**Exercise: comparing density, lattice parameter c and effective hole mass across crystals of space group R3**

The table below lists the density, lattice parameter c and effective hole mass of 12 crystals of space group R3, all calculated with rev-vdW-DF2 in VASP.

| crystal | density (g/cm³) | c (Å) | hole mass (mₑ) |
|---|---|---|---|
| MgGeSn2O6 | 5.75 | 14.5795 | 1.987 |
| Hf3Se5S | 7.28 | 18.3963 | 0.303 |
| MnPbCl6 | 3.86 | 15.9559 | 2.968 |
| MgTi2GeO6 | 4.33 | 14.3067 | 6.914 |
| Cr2Br3Cl3 | 3.87 | 17.6604 | 2.793 |
| AlGa2B3N6 | 3.43 | 19.5666 | 1.174 |
| MgHf2GeO6 | 7.42 | 14.4003 | 5.186 |
| ZrPtSnSe6 | 6.54 | 18.2206 | 0.400 |
| SnPbI6 | 5.45 | 19.9408 | 0.930 |
| MgSi2GeO6 | 3.55 | 18.0473 | 1.270 |
| NbSn2BiO6 | 5.93 | 19.6122 | 0.672 |
| ZrHfPtSe6 | 7.20 | 18.6790 | 0.299 |

Crystals with a larger effective hole mass mostly have a smaller lattice parameter c. Check AlGa2B3N6 and ZrPtSnSe6 for yourself. AlGa2B3N6 has the larger effective hole mass (1.174 mₑ, against 0.400 mₑ for ZrPtSnSe6), yet its lattice parameter c (19.5666 Å) is larger than that of ZrPtSnSe6 (18.2206 Å). A mean effective hole mass of 3.839 mₑ is found for the 4 crystals that contain germanium, and one of 1.192 mₑ for the rest. Looking down the effective hole mass column, the largest value belongs to MgTi2GeO6 (6.914 mₑ) and the smallest to ZrHfPtSe6 (0.299 mₑ).